For 6 crystals of space group P-4m2 that contain chlorine, the table gives the volume per atom, band gap and density as calculated with r2SCAN in VASP 6.6.1.

\begin{tabular}{lrrr}
\hline
crystal & volume per atom (Å³) & band gap (eV) & density (g/cm³) \\
\hline
Na4InBH8Cl2O8 & 11.52 & 4.285 & 2.550 \\
Cs3RbPt2Cl12 & 29.75 & 2.222 & 4.030 \\
CsRb3Pt2Cl12 & 28.25 & 2.144 & 3.935 \\
Ag2BrCl & 28.50 & 1.530 & 4.822 \\
Cu2ICl & 23.14 & 1.166 & 5.193 \\
Pt2NCl & 15.51 & 0.000 & 11.767 \\
\hline
\end{tabular}

The highest density belongs to Pt2NCl at 11.767 g/cm³, the lowest density to Na4InBH8Cl2O8 at 2.550 g/cm³. Band gap and density mostly run opposite: a larger band gap usually comes with a lower density. Not all crystals follow this. Cs3RbPt2Cl12 has a larger band gap than CsRb3Pt2Cl12 (2.222 eV against 2.144 eV) but a higher density (4.030 g/cm³ against 3.935 g/cm³).